**Overview of the calculated density of states near the Fermi level and lattice parameter a of crystals of space group P-6m2 that contain selenium**

The table lists the calculated density of states near the Fermi level and lattice parameter a of 6 crystals of space group P-6m2 that contain selenium. All values were obtained with rev-vdW-DF2 in Quantum ESPRESSO.

```
crystal    DOS within 0.2 eV of the Fermi level (states/eV per atom)  a (Å)
Co2SeSO                                                          0.8   3.19
ReWSe4                                                           0.6   3.30
NbReSe2S2                                                        0.7   3.35
TaWSe4                                                           0.4   3.37
NbMoSe4                                                          0.5   3.38
MoSnSe4                                                          0.3   3.52
```

The lattice parameter a ranges from 3.19 Å for Co2SeSO to 3.52 Å for MoSnSe4. Where the density of states near the Fermi level is higher, the lattice parameter a is mostly smaller. One deviation from the trend is found when NbReSe2S2 is compared with ReWSe4: with a higher density of states near the Fermi level (0.7 states/eV per atom against 0.6 states/eV per atom), NbReSe2S2 nevertheless has a lattice parameter a that is larger (3.35 Å against 3.30 Å).